# Substitution energy and maximum gap near the Fermi level of point defects in crystals that contain oxygen

The substitution energy and maximum gap near the Fermi level listed here for 10 point defects in crystals that contain oxygen are calculated values. We obtained them with PBE in Quantum ESPRESSO 7.5.

\begin{tabular}{lrrrr}
\hline
crystal & crystal structure & defect & substitution energy (eV) & max. gap near the Fermi level (eV) \\
\hline
Ba2SrTi3O9 & Cm & Zr-doped, cell of 30 atoms & -0.7 & 2.31 \\
ZrHf2TiO8 & I-4 & Si-doped, cell of 48 atoms & 1.1 & 3.38 \\
BaLaGaO4 & P2\_12\_12\_1 & Ge-doped, cell of 28 atoms & 1.8 & 2.10 \\
Sc2GaInO6 & R3 & Sn-doped, cell of 40 atoms & 2.1 & 2.81 \\
NaLiN2O6 & R-3 & Cd-doped, cell of 40 atoms & 3.5 & 2.53 \\
Sr2LaFeO6 & R-3 & K-doped, cell of 30 atoms & 3.9 & 0.69 \\
Sr2HfTiO6 & I4/m & Pb-doped, cell of 30 atoms & 4.2 & 2.66 \\
LiRhO2 & Fd-3m & Co-doped, cell of 32 atoms & 4.4 & 0.34 \\
Ga2O3 & C2/m & P-doped, cell of 30 atoms & 5.7 & 1.34 \\
La2Zr2O7 & Fd-3m & Cl-doped, cell of 44 atoms & 6.3 & 3.51 \\
\hline
\end{tabular}

The maximum gap near the Fermi level ranges from 0.34 eV for Co-doped LiRhO2 to 3.51 eV for Cl-doped La2Zr2O7. In this table the maximum gap near the Fermi level and the substitution energy show no clear relation.